## Density and density of states near the Fermi level of crystals that contain barium

Calculated values of density and density of states near the Fermi level are reported here for 10 crystals that contain barium. They were obtained with GPAW 26.7.0 at the PBEsol level.

```
crystal     structure  density (g/cm³)  DOS within 0.2 eV of the Fermi level (states/eV per atom)
BaSr3           Fm-3m             3.14                                                      1.367
BaAlPt          P-6m2             7.47                                                      0.862
Ba2Sb          I4/mmm             5.31                                                      0.699
BaZrIn6        P4/mmm             7.61                                                      0.482
BaGe             Cmcm             5.46                                                      0.338
BaNa4CS         P-6m2             2.59                                                      0.319
BaTiS3       P6_3/mmc             4.25                                                      0.255
BaCuP        P6_3/mmc             5.66                                                      0.190
Ba2CuAuAs2      P-6m2             7.35                                                      0.137
BaCd2S3          Cmmm             4.69                                                      0.114
```

Across the table, the density is highest for BaZrIn6 (7.61 g/cm³) and lowest for BaNa4CS (2.59 g/cm³). The density of states near the Fermi level and the density do not appear to be correlated in any obvious way for these crystals. Of the crystals listed, 3 contain sulfur. Their density averages 3.84 g/cm³, whereas the remaining crystals average 6.00 g/cm³.